## Calculated defect formation energy, outward shift of the neighbours and maximum shift of a host atom of point defects in crystals that contain molybdenum

Calculations with PET-OMat-S in UPET provided the defect formation energy, outward shift of the neighbours and maximum shift of a host atom of the 9 point defects in crystals that contain molybdenum in the table.

```
crystal	crystal structure	defect	defect formation energy (eV)	mean outward shift of neighbours (Å)	max. shift of a host atom (Å)
HfMo2	cubic Laves	Mo vacancy, cell of 23 atoms	2.685	-0.07	0.1
Fe3Mo	P6_3/mmc	Mo vacancy, cell of 23 atoms	3.054	-0.06	0.1
Pd4Mo	R-3m	Pd vacancy (next to 12 Pd), cell of 34 atoms	1.312	-0.03	0.0
Nb3MoN4	P-6m2	N vacancy (next to 6 Nb), cell of 31 atoms	1.903	-0.03	0.0
NbW2MoSi8	P2/m	Si vacancy (next to 2 Mo, 5 Si and 3 W), cell of 23 atoms	2.721	-0.03	0.1
Ti2MoSi2	P4/mbm	Ti-on-Mo antisite, cell of 40 atoms	-0.218	0.01	0.0
NbMoB4	Pmmm	Nb-on-Mo antisite, cell of 24 atoms	-1.104	0.01	0.0
W3MoSi7Ge	Pmm2	Ge-on-Si antisite (site 1 of 5), cell of 24 atoms	0.739	0.02	0.0
VMoN2	P-3m1	Mo-on-V antisite, cell of 36 atoms	1.335	0.04	0.0
```

In general, the maximum shift of a host atom is smaller where the outward shift of the neighbours is larger. Of the crystals in the table, the Mo-on-V antisite in VMoN2 has the largest outward shift of the neighbours (0.04 Å) and the Mo vacancy in HfMo2 the smallest outward shift of the neighbours (−0.07 Å).

The pure elements serve as the reference for exchanged atoms, and all defects are neutral.